Below are 14 films with (11-20) faces with their ionisation energy, band gap and electron affinity. The values were calculated with revPBE, using GPAW 26.7.0. The crystal structures had been relaxed with PBEsol before these calculations.

| crystal | crystal structure | film | ionisation energy (eV) | band gap (eV) | electron affinity (eV) |
|---|---|---|---|---|---|
| Y2H2C(11-20) | P-3m1 | 3.6 Å | 2.42 | 0.94 | 1.478 |
| YCuO2(11-20) | R-3m | 3.5 Å | 4.53 | 2.53 | 2.003 |
| BN(11-20) | wurtzite | 10.2 Å | 6.57 | 4.08 | 2.488 |
| CsRbSnF6(11-20) | P3m1 | 9.3 Å | 7.82 | 4.95 | 2.875 |
| Mg2Zn2TeSe3(11-20) | – | 8 Å, Te at the surface | 5.85 | 2.51 | 3.340 |
| Zn4SeS3(11-20) | P3m1 | 9.6 Å | 5.90 | 2.51 | 3.381 |
| Zn2TeS(11-20) | R3m | 8.1 Å | 5.39 | 2.00 | 3.384 |
| In3SbP2(11-20) | P3m1 | 8.6 Å | 4.74 | 1.16 | 3.574 |
| VInC2(11-20) | R3m | 6.8 Å | 3.86 | 0.21 | 3.657 |
| MgZnHgS3(11-20) | P3m1 | 7.9 Å | 6.00 | 1.98 | 4.022 |
| Ga2AsP(11-20) | P3m1 | 5.9 Å | 5.28 | 0.97 | 4.315 |
| Al2GaP3(11-20) | P3m1 | 9.7 Å | 5.44 | 1.02 | 4.423 |
| CdSiP2(11-20) | R3m | 7.8 Å | 4.99 | 0.53 | 4.457 |
| Ga2InSbP2(11-20) | P3m1 | 6.1 Å | 4.78 | 0.26 | 4.521 |

The band gap ranges from 0.21 eV for VInC2(11-20) to 4.95 eV for CsRbSnF6(11-20). There is a tendency for the ionisation energy to be higher in crystals whose band gap is larger. Not every pair follows the tendency. YCuO2(11-20) has a larger band gap than Al2GaP3(11-20) (2.53 eV against 1.02 eV), yet its ionisation energy of 4.53 eV is lower than the 5.44 eV of Al2GaP3(11-20). Of the crystals, 3 contain indium. Their mean band gap is 0.54 eV, that of the others 2.18 eV.